Density and density of states near the Fermi level for crystals of three elements

The table below lists the density and density of states near the Fermi level of 11 crystals of three elements, all calculated with PBE+U in the unnamed code.

```
crystal,density (g/cm³),DOS within 0.2 eV of the Fermi level (states/eV per atom)
TaNbO4 (Cmmm),7.79,0.5
Cu2SeS (P-6m2),6.00,0.6
CaYMg4 (F-43m),2.32,0.7
YTiO3 (cubic perovskite),5.18,0.4
NbWO4 (Cmmm),8.11,0.5
Cu2SeO (P-6m2),6.86,0.7
CaMg4Sc (F-43m),1.96,0.8
NbMoO4 (Cmmm),6.03,0.6
NbRuO4 (Cmmm),6.23,0.6
Cu2TeSe (P-6m2),7.12,0.5
DyNiSb (half-Heusler),8.78,2.5
```

If we sort the crystals by density, the density of states near the Fermi level goes up and down without a clear pattern. In this set, no crystal has a density above that of DyNiSb (8.78 g/cm³), and none has one below that of CaMg4Sc (1.96 g/cm³).